A table of crystals that contain cobalt with degree of spin polarisation near the Fermi level, density of states near the Fermi level and net spin moment per atom

The table below has 16 crystals that contain cobalt in it. The columns are degree of spin polarisation near the Fermi level, density of states near the Fermi level and net spin moment per atom. None of it is measured. It all comes from PW91 runs in SIESTA. The geometries here were relaxed with PBEsol first. These calculations used them as they were.

```
crystal             degree of spin polarisation (%)  DOS within 0.2 eV of the Fermi level (states/eV per atom)  net moment per atom (μB)
Fe3Co (P4/mmm)                                14.53                                                      0.521                     2.329
Fe5Co3Pt2 (P4/mmm)                            56.35                                                      0.690                     2.008
Mn3Fe2Co3 (R-3m)                              30.76                                                      1.247                     1.952
Fe2CoPt (Pmmm)                                65.90                                                      0.989                     1.865
MnCo2Si (Heusler)                             99.79                                                      0.294                     1.250
Co3Cu (Pmmm)                                  72.71                                                      1.086                     1.231
Mn2CoNiSb2 (R3m)                              90.56                                                      0.373                     1.167
Co3NiCu4 (C2)                                 68.79                                                      1.015                     0.654
CoCuPt (P3m1)                                 63.16                                                      0.910                     0.648
Co5Re3 (Pmm2)                                 24.53                                                      0.978                     0.623
MnCoNi2B2 (Fmm2)                               0.35                                                      0.825                     0.468
CoAg3 (Pmm2)                                  72.66                                                      0.954                     0.437
Fe3CoB4 (Pm)                                  72.24                                                      0.670                     0.428
CoCuAg2 (C2/m)                                69.24                                                      0.892                     0.423
BaCoPtAs2 (I-4m2)                              9.07                                                      0.681                     0.270
Co3W (P6_3/mmc)                               15.28                                                      0.660                     0.217
```

Sort by the net spin moment per atom and look at the density of states near the Fermi level. It jumps around. No clear relation.